The table below lists the electron affinity and minimum direct gap of 7 films with (100) faces, all of which I calculated with PBEsol+D3(BJ) in VASP. All structures were taken from an earlier relaxation with PBE.

| crystal | crystal structure | film | electron affinity (eV) | minimum direct gap (eV) |
|---|---|---|---|---|
| SiO2(100) | – | 13 Å, O at the surface | 4.038 | 4.52 |
| MgHg2Te2Se(100) | I-4m2 | 9.2 Å | 4.526 | 0.84 |
| Al2Ga3As5(100) | Imm2 | 8.1 Å | 4.073 | 1.08 |
| AlInO3(100) | C2/m | 12.8 Å | 4.408 | 2.35 |
| Ga2SeS2(100) | Imm2 | 7.5 Å | 3.982 | 2.27 |
| Na6PbO5(100) | I4mm | 11.7 Å | 3.485 | 0.23 |
| AlGa2As2N(100) | I-4m2 | 3.8 Å | 4.531 | 0.38 |

At the top of the range for minimum direct gap is SiO2(100) with 4.52 eV, and at the bottom is Na6PbO5(100) with 0.23 eV. I could not find any clear relation between the electron affinity and the minimum direct gap in this table. A similar electron affinity does not mean a similar minimum direct gap here. SiO2(100) and Al2Ga3As5(100) have electron affinities of 4.038 eV and 4.073 eV, but minimum direct gaps of 4.52 eV and 1.08 eV.